For 13 crystals of four elements, the elastic constant C12 and Debye temperature were calculated at the MACE-MPA-0+D3(BJ) level in MACE. The results are tabulated below.

```json
[
  {"crystal": "BaSrTi2O6", "structure": "Fm-3m", "C12 (GPa)": 112.72, "elastic Debye temperature (K)": 645},
  {"crystal": "Ba2TiSiO6", "structure": "Fm-3m", "C12 (GPa)": 143.20, "elastic Debye temperature (K)": 643},
  {"crystal": "Ba2CaTi3O9", "structure": "P-3m1", "C12 (GPa)": 111.53, "elastic Debye temperature (K)": 637},
  {"crystal": "Sr2SiGeN4", "structure": "I-4", "C12 (GPa)": 76.15, "elastic Debye temperature (K)": 528},
  {"crystal": "BaSrHf2O6", "structure": "Fm-3m", "C12 (GPa)": 85.19, "elastic Debye temperature (K)": 491},
  {"crystal": "Sr2TiPbO6", "structure": "Fm-3m", "C12 (GPa)": 81.12, "elastic Debye temperature (K)": 467},
  {"crystal": "Ba2ZrPdO6", "structure": "Fm-3m", "C12 (GPa)": 84.14, "elastic Debye temperature (K)": 450},
  {"crystal": "HfTiPb2O6", "structure": "Fm-3m", "C12 (GPa)": 112.77, "elastic Debye temperature (K)": 392},
  {"crystal": "Zn2Ga2CdO6", "structure": "R3m", "C12 (GPa)": 131.60, "elastic Debye temperature (K)": 344},
  {"crystal": "KLaAu4O8", "structure": "I-4", "C12 (GPa)": 59.26, "elastic Debye temperature (K)": 272},
  {"crystal": "Zn3Cd2HgS6", "structure": "P3m1", "C12 (GPa)": 51.82, "elastic Debye temperature (K)": 233},
  {"crystal": "Hg2GeSnP4", "structure": "I-4", "C12 (GPa)": 68.62, "elastic Debye temperature (K)": 220},
  {"crystal": "CdAg2SiTe4", "structure": "I-42m", "C12 (GPa)": 40.41, "elastic Debye temperature (K)": 145}
]
```

As a rule, where the Debye temperature was higher, the elastic constant C12 was higher too. Against the tendency, Sr2SiGeN4 shows a higher Debye temperature than Zn2Ga2CdO6 (528 K vs. 344 K), while its elastic constant C12 is lower (76.15 GPa vs. 131.60 GPa). A mean elastic constant C12 of 102.39 GPa was found for the 9 crystals that contain oxygen, compared with 59.25 GPa for the remainder. Of all entries, Ba2TiSiO6 had the highest elastic constant C12 (143.20 GPa) and CdAg2SiTe4 the lowest (40.41 GPa).